## On the density of states near the Fermi level and work function of films that contain copper

The following table gathers calculated density of states near the Fermi level and work function for 8 films that contain copper. The calculations were performed in SIESTA at the RPBE level. Structural relaxation had been carried out in advance with PBEsol.

```json
[
  {"crystal": "NiCu(11-20)", "crystal structure": "R-3m", "film": "4.9 Å", "DOS within 0.2 eV of the Fermi level (states/eV per atom)": 1.186, "work function (eV)": 3.9},
  {"crystal": "CoNiCu(11-20)", "crystal structure": "P3m1", "film": "6.2 Å", "DOS within 0.2 eV of the Fermi level (states/eV per atom)": 1.083, "work function (eV)": 4.0},
  {"crystal": "La2CuAgSi2(11-20)", "crystal structure": "P-6m2", "film": "8.5 Å", "DOS within 0.2 eV of the Fermi level (states/eV per atom)": 0.581, "work function (eV)": 2.9},
  {"crystal": "Cu3AuSn4(010)", "crystal structure": "C2/m", "film": "6.3 Å", "DOS within 0.2 eV of the Fermi level (states/eV per atom)": 0.477, "work function (eV)": 4.1},
  {"crystal": "MgCuS2(100)", "crystal structure": "C2/m", "film": "13.3 Å", "DOS within 0.2 eV of the Fermi level (states/eV per atom)": 0.453, "work function (eV)": 5.1},
  {"crystal": "CuAuSn2(11-20)", "crystal structure": "P-3m1", "film": "8.5 Å", "DOS within 0.2 eV of the Fermi level (states/eV per atom)": 0.428, "work function (eV)": 4.2},
  {"crystal": "Al3Cu4(11-20)", "crystal structure": "R-3m", "film": "4.0 Å", "DOS within 0.2 eV of the Fermi level (states/eV per atom)": 0.357, "work function (eV)": 4.1},
  {"crystal": "SrCu2As2(101)", "crystal structure": "I4/mmm", "film": "3.9 Å", "DOS within 0.2 eV of the Fermi level (states/eV per atom)": 0.339, "work function (eV)": 4.5}
]
```

The density of states near the Fermi level and the work function broadly move in opposite directions: where the one is higher, the other is usually smaller. The tendency does not hold for MgCuS2(100) and Al3Cu4(11-20). Although the density of states near the Fermi level of MgCuS2(100) is higher (0.453 states/eV per atom as against 0.357 states/eV per atom), its work function of 5.1 eV is larger than the 4.1 eV of Al3Cu4(11-20).